Each row of the table is one of 10 crystals of four elements. The columns hold formation energy and effective hole mass, and these were computed in GPAW with PBEsol.

| crystal | formation energy (eV/atom) | hole mass (mₑ) |
|---|---|---|
| LuAlGa2O6 (R3) | −2.567 | 2.150 |
| BeCd2Te2Se (P3m1) | −0.308 | 0.189 |
| Na2AlBSe4 (I-4) | −0.738 | 0.471 |
| CaTa2SnO7 (Imma) | −2.670 | 0.881 |
| La2YNbO7 (Ama2) | −3.398 | 1.613 |
| Li2AlGaSe4 (Pc) | −0.967 | 0.480 |
| WSn3Pb3O12 (R3) | −1.580 | 2.984 |
| Pb2SbPO6 (Pmm2) | −1.374 | 1.403 |
| Mg2VBO6 (R3) | −2.510 | 2.617 |
| Na2Cd3Se2S2 (Cmm2) | −0.694 | 0.355 |

Compare the columns for formation energy and effective hole mass. Where the formation energy is higher, the effective hole mass is mostly smaller. The tendency does not hold everywhere. Take WSn3Pb3O12 and CaTa2SnO7. The formation energy of WSn3Pb3O12 is −1.580 eV/atom and that of CaTa2SnO7 is −2.670 eV/atom, so WSn3Pb3O12 has the higher formation energy. Even so, the effective hole mass of WSn3Pb3O12 is larger than that of CaTa2SnO7, 2.984 mₑ compared with 0.881 mₑ.

Not every crystal in this list is known to be makeable. Calculations like these do not settle that question, and some of the crystals exist only on paper.